For 9 crystals that contain carbon, the density of states near the Fermi level, product of resistivity and mean free path and basal-plane Drude plasma energy were calculated in SIESTA 5.4.2 at the LDA level and are listed below. Before these calculations, all structures were relaxed using PBEsol. Unlike the other columns, the mean atomic mass is taken from the formula rather than calculated.

| crystal | DOS within 0.2 eV of the Fermi level (states/eV per atom) | resistivity × mean free path (×10⁻¹⁶ Ω m²) | mean atomic mass (u) | basal-plane Drude plasma energy (eV) |
|---|---|---|---|---|
| MoSiC2 (P-4m2) | 0.66 | 8.0 | 37 | 5.70 |
| NbSiC2 (P-4m2) | 0.63 | 10.1 | 36 | 4.98 |
| TaSiC2 (P-4m2) | 0.51 | 10.8 | 58 | 5.06 |
| NbSiC2 (R3m) | 0.46 | 13.6 | 36 | 3.86 |
| WSiC2 (R3m) | 0.39 | 15.7 | 59 | 3.89 |
| HfWC (P3m1) | 0.38 | 48.4 | 125 | 1.56 |
| TiWC (P3m1) | 0.36 | 43.2 | 81 | 1.61 |
| TiTaC2 (R-3m) | 0.29 | 9.5 | 63 | 6.09 |
| TaSiC2 (R-3m) | 0.26 | 10.5 | 58 | 5.51 |

Where basal-plane Drude plasma energy is higher, product of resistivity and mean free path is usually smaller. Compare TaSiC2 (P-4m2) with NbSiC2 (P-4m2). The basal-plane Drude plasma energy of TaSiC2 (P-4m2) is higher (5.06 eV against 4.98 eV), yet its product of resistivity and mean free path (10.8 ×10⁻¹⁶ Ω m²) is larger than that of NbSiC2 (P-4m2) (10.1 ×10⁻¹⁶ Ω m²). The 3 crystals that contain tungsten have a mean product of resistivity and mean free path of 35.8 ×10⁻¹⁶ Ω m². The others average 10.4 ×10⁻¹⁶ Ω m². Product of resistivity and mean free path ranges from 8.0 ×10⁻¹⁶ Ω m² for MoSiC2 up to 48.4 ×10⁻¹⁶ Ω m² for HfWC.